For 10 point defects in crystals that contain oxygen we calculated the change in volume per atom, gap between filled and empty levels and distance to the site's neighbours with PBEsol, using VASP, and collected the results in the table below.

```
crystal,crystal structure,defect,change in volume (%),gap between filled and empty levels (eV),mean distance to neighbours (Å)
GeSnO4,Pmn2_1,"Si-doped, cell of 24 atoms",-5.2,1.35,1.8292
ScGaBi2O6,R3,"Ge-doped, cell of 40 atoms",-0.3,0.49,2.2519
LaB2ClO4,P-1,"F-doped, cell of 32 atoms",-0.3,1.00,1.4810
Ti2ZnCdO6,R3,"Ga-doped, cell of 40 atoms",-0.3,0.04,2.0547
NbMnO4,Cmmm,"W-doped, cell of 36 atoms",-0.2,0.00,1.9390
MgZnO2,Cm,11.1% Cu,-0.1,0.00,1.9817
LuYTa2O8,C2,6.25% F,0.5,0.08,2.1086
SiO2,P6_322,"Fe-doped, cell of 36 atoms",1.3,0.00,1.7743
LuBO3,R-3c,16.7% Zn,2.8,0.00,1.8190
Mg4Zn3O7,R3m,25% Ag,4.8,0.00,2.4343
```

As a rule, the change in volume per atom is smaller where the gap between filled and empty levels is larger. This is a tendency, not a strict law. LuYTa2O8 with 6.25% F and W-doped NbMnO4 go against this tendency. LuYTa2O8 with 6.25% F has the larger gap between filled and empty levels of the two (0.08 eV against 0.00 eV), yet its change in volume per atom (0.5 %) is larger than that of W-doped NbMnO4 (-0.2 %).